## Distance to the site's neighbours and change in volume per atom across point defects in crystals that contain tellurium

This entry records distance to the site's neighbours and change in volume per atom for 9 point defects in crystals that contain tellurium. None of the values are measured: each comes from a PET-OMAD-S calculation in UPET.

| crystal | crystal structure | defect | mean distance to neighbours (Å) | change in volume (%) |
|---|---|---|---|---|
| Ta2Ag2Te3S3 | Amm2 | Zn-doped, cell of 30 atoms | 2.4100 | −0.59 |
| PtBiTe | P2_13 | 25% W | 2.5051 | −1.75 |
| Ag2SnTe2Se | Cm | Cu-doped, cell of 36 atoms | 2.5239 | −1.23 |
| Zr6NiTe2 | P-62m | 16.7% Hf | 2.5641 | −0.50 |
| Cu2HgSiTe4 | I-42m | Ga-doped, cell of 40 atoms | 2.7011 | −0.53 |
| ZnTe | P6_422 | 16.7% Bi | 2.7501 | 0.85 |
| In3Ag3Hg2Te8 | P-4 | Cd-doped, cell of 32 atoms | 2.8072 | −0.06 |
| Sc2GeTe4 | I-4m2 | Sn-doped, cell of 35 atoms | 3.0397 | 1.03 |
| K4TeSe | R-3m | 25% I | 3.6441 | 3.71 |

Where the distance to the site's neighbours is larger, the change in volume per atom is mostly larger as well, though not in every case. It does not hold for PtBiTe with 25% W against Zn-doped Ta2Ag2Te3S3: distance to the site's neighbours 2.5051 Å against 2.4100 Å, but change in volume per atom −1.75 % against −0.59 %, so the change in volume per atom of PtBiTe with 25% W is smaller. Distance to the site's neighbours runs from 2.4100 Å for Zn-doped Ta2Ag2Te3S3 up to 3.6441 Å for K4TeSe with 25% I.